Values of Young's modulus, elastic constant C11, elastic constant C12 and Debye temperature obtained for crystals that contain oxygen

The following table contains the Young's modulus, elastic constant C11, elastic constant C12 and Debye temperature of 8 crystals that contain oxygen. These values were obtained by calculation with PBEsol+U, run in VASP.

| crystal | Young's modulus (GPa) | C11 (GPa) | C12 (GPa) | elastic Debye temperature (K) |
|---|---|---|---|---|
| NiO (rock salt) | 277.40 | 379.8 | 119.32 | 630 |
| TiSiO4 (I-4m2) | 239.77 | 379.5 | 123.67 | 754 |
| HfPbO3 (cubic perovskite) | 238.83 | 362.6 | 92.34 | 413 |
| PbTiO3 (cubic perovskite) | 252.34 | 322.5 | 117.65 | 500 |
| MgO (rock salt) | 302.99 | 300.2 | 91.60 | 930 |
| Sr2ZnTeO6 (Fm-3m) | 191.71 | 212.6 | 104.09 | 497 |
| Ba2ZnTeO6 (Fm-3m) | 152.79 | 165.5 | 113.68 | 404 |
| Cd2SeO (P-4m2) | 38.39 | 108.0 | 75.36 | 180 |

- The Debye temperature ranged from 180 K for Cd2SeO to 930 K for MgO.
- On the whole, where the Debye temperature was higher, the Young's modulus was higher too.
- Compared with NiO, TiSiO4 had a higher Debye temperature, 754 K against 630 K, and yet a lower Young's modulus, 239.77 GPa against 277.40 GPa, contrary to the tendency.